## Calculated isotopically pure lattice thermal conductivity at 300 K and elastic constant C33 of crystals that contain calcium

This table covers 11 crystals that contain calcium. For each, it gives the isotopically pure lattice thermal conductivity at 300 K and elastic constant C33. We calculated them with PBEsol in VASP.

```
crystal     structure  lattice thermal conductivity at 300 K, single isotopes (W/(m K))  C33 (GPa)
Ca3Sb2          P-3m1                                                               2.2       35.6
BaCa2Sb2        P-3m1                                                               2.7       39.4
BaCaLi2Sb2      P-3m1                                                               2.1       62.3
Ca2MgTe3        P-3m1                                                               4.1       73.1
CaCd2As2        P-3m1                                                               2.5       87.4
CaAlAsO        P6_3mc                                                               7.7      108.5
CaAlPO         P6_3mc                                                              11.2      119.8
CaBe2As2        P-3m1                                                              28.7      147.1
CaMg2N2         P-3m1                                                              13.7      175.1
Sr2CaO3         P-3m1                                                               7.0      183.0
Ca2ZnN2        I4/mmm                                                              12.0      238.4
```

Of all crystals here, Ca2ZnN2 has the highest elastic constant C33, with 238.4 GPa. At the other end is Ca3Sb2, with 35.6 GPa. There is a trend between the elastic constant C33 and the isotopically pure lattice thermal conductivity at 300 K. Crystals with a higher elastic constant C33 mostly show a higher isotopically pure lattice thermal conductivity at 300 K.

An exception is Sr2CaO3. Its elastic constant C33 of 183.0 GPa is higher than the 119.8 GPa of CaAlPO. Its isotopically pure lattice thermal conductivity at 300 K of 7.0 W/(m K) is lower than the 11.2 W/(m K) of CaAlPO. Ca2ZnN2 likewise goes against the tendency when set beside CaBe2As2. Its elastic constant C33 of 238.4 GPa exceeds the 147.1 GPa of CaBe2As2. However, the isotopically pure lattice thermal conductivity at 300 K of Ca2ZnN2 is lower: 12.0 W/(m K), against 28.7 W/(m K) for CaBe2As2. A mean elastic constant C33 of 45.8 GPa holds for the 3 crystals that contain antimony. The other crystals have a mean elastic constant C33 of 141.6 GPa.